## Computed density of states near the Fermi level and degree of spin polarisation near the Fermi level of crystals that contain oxygen

For 15 crystals that contain oxygen, the density of states near the Fermi level and degree of spin polarisation near the Fermi level given below were computed with FLEUR at the LDA level. Prior to these calculations, all structures had been relaxed using r2SCAN. The mean atomic mass listed in the table is derived from the composition rather than from the calculations.

| crystal | structure | mean atomic mass (u) | DOS within 0.2 eV of the Fermi level (states/eV per atom) | degree of spin polarisation (%) |
|---|---|---|---|---|
| TiFeBi2O6 | R-3 | 61.8 | 0.520 | 100.00 |
| MgCoO2 | R-3m | 28.8 | 0.764 | 100.00 |
| MnFeBi2O6 | R-3 | 62.5 | 0.441 | 99.76 |
| Ba2FeMoO6 | Fm-3m | 52.2 | 0.196 | 99.73 |
| Ba2CoMoO6 | Fm-3m | 52.6 | 0.450 | 98.74 |
| LaAl2FeO6 | P4/mmm | 34.5 | 0.129 | 74.64 |
| AlRuBi2O6 | R-3 | 64.2 | 0.503 | 73.19 |
| La2AlRuO6 | R-3 | 50.2 | 0.504 | 69.67 |
| Ba2FePbO6 | Fm-3m | 63.4 | 0.266 | 62.93 |
| BiFeO3 | R3m | 62.6 | 0.864 | 62.25 |
| La2TiFeO6 | Fm-3m | 47.8 | 0.355 | 57.55 |
| V2O3 | R-3c | 30.0 | 0.662 | 54.72 |
| VO2 | rutile | 27.6 | 0.661 | 51.40 |
| Ba2TaRuO6 | Fm-3m | 65.3 | 0.445 | 44.96 |
| ZrRuPb2O6 | Fm-3m | 70.3 | 0.427 | 33.48 |

For the crystals listed, the mean atomic mass shows no evident dependence on the degree of spin polarisation near the Fermi level. The mean degree of spin polarisation near the Fermi level is 55.33 % for the 4 crystals that contain ruthenium and 78.34 % for all others.